Calculations with PBE in GPAW supply the Poisson's ratio and bulk modulus of 11 crystals of three elements, and the table collects the results. While the other values are calculated, the mean atomic mass simply follows from the chemical formula of each crystal.

```
crystal,Poisson's ratio,mean atomic mass (u),bulk modulus (GPa)
NaLiS (half-Heusler),0.331,21,33.6
Na2ClF (P4/mmm),0.245,25,30.0
MgMnF4 (Cmmm),0.328,26,89.7
YSc2N3 (P-3m1),0.200,37,182.8
Ge2SnO6 (C2),0.264,40,29.5
ZrHfO4 (P-4m2),0.373,56,174.5
PbZrO3 (cubic perovskite),0.285,69,157.0
Cr2CdSe4 (spinel),0.327,76,65.6
Ga2Te2S (Cc),0.279,85,25.4
ScPdSb (half-Heusler),0.301,91,99.7
Pb6SeS5 (C2/m),0.261,124,52.0
```

In this table, the Poisson's ratio and the bulk modulus show no clear relation to each other. ZrHfO4 stands out with a Poisson's ratio of 0.373, the highest in the table, while the Poisson's ratio of YSc2N3, at 0.200, is the lowest.